### Crystals that contain sulfur: density and volume per atom

Using MACE 0.3.16 with MACE-MPA-0, we calculated the density and volume per atom of 12 crystals that contain sulfur. Here are the numbers.

```
crystal           density (g/cm³)  volume per atom (Å³)
MgZnS2 (P3m1)                2.94                 21.70
GaBSO2 (Ima2)                3.40                 14.10
BaTiS3 (P4mm)                4.09                 22.83
AlAgS2 (R-3m)                4.10                 20.13
MnZnSeS (P3m1)               4.15                 23.12
ZnCuS2 (Pmc2_1)              4.18                 19.19
Zn3Se2S (Cmc2_1)             4.73                 22.60
Cd2SeS (Cm)                  4.94                 28.21
In6Te2C3S (Cm)               5.83                 24.03
AgSbSO (P3m1)                5.85                 19.69
CoNiSeS (P-6m2)              6.71                 14.14
PaS2 (fluorite)              7.07                 23.11
```

Comparing the volume per atom with the density across the table shows no clear pattern. For reference, the density follows from the mean atomic mass over the volume per atom. Taking the mass in u and the volume in Å³, the result times 1.6605 is the density in g/cm³. Looking at the volume per atom, Cd2SeS comes out on top with 28.21 Å³, and GaBSO2 comes last with 14.10 Å³.